The electron affinity, energy above the bulk and band gap of 6 sheets that contain gold are shown below. They were computed with VASP at the PBE+D3(BJ) level.

| crystal | form | electron affinity (eV) | energy above the bulk (J/m²) | band gap (eV) |
|---|---|---|---|---|
| AlAuSe2 | 2 layers | 4.3 | 0.421 | 0.534 |
| LiAuI4 | 2 layers | 5.3 | 0.313 | 0.652 |
| CuAuO4F2 | single layer | 6.0 | 0.249 | 1.017 |
| Au2WS4 | single layer | 3.9 | 0.362 | 1.138 |
| AuBr | 2 layers | 3.6 | 0.308 | 1.681 |
| MgAu2SiS4 | single layer | 3.4 | 0.458 | 1.880 |

Most crystals with a larger band gap show a smaller electron affinity. The tendency does not hold for CuAuO4F2 and AlAuSe2. The band gap of CuAuO4F2 is larger: 1.017 eV against 0.534 eV. But its electron affinity is larger: 6.0 eV against 4.3 eV. Among these crystals, the electron affinity is largest for CuAuO4F2 and smallest for MgAu2SiS4. The values are 6.0 eV and 3.4 eV.